This entry collects the density and band gap of 12 crystals of space group P4mm. The values are results of PBE+D3(BJ) calculations performed with VASP 6.6.1.

```
crystal      density (g/cm³)  band gap (eV)
Li2ICl                   3.3            4.7
Ca2CdSnF8                4.3            2.3
Ca2CdSnCl8               3.0            1.9
Mg2Cd3Sn3O8              5.6            0.0
InCuCl2F2                4.7            0.0
CdCu2Sn3O6               6.5            0.0
Cd3Cu2Sn3O8              7.0            0.0
Ta4SeS                  13.4            0.0
PrBiTe2Cl2               6.8            0.0
Fe2AsI                   6.8            0.0
Zn3CdO4                  6.4            0.0
Fe4TeS3                  5.6            0.0
```

As a rule, the band gap and the density move in opposite directions in this table, although individual crystals may depart from this. Compare Li2ICl and Ca2CdSnCl8: the band gap is larger for Li2ICl (4.7 eV against 1.9 eV), whereas the density of Li2ICl is higher (3.3 g/cm³ against 3.0 g/cm³). This does not follow the tendency. The highest density in the table belongs to Ta4SeS (13.4 g/cm³). The lowest is that of Ca2CdSnCl8 (3.0 g/cm³).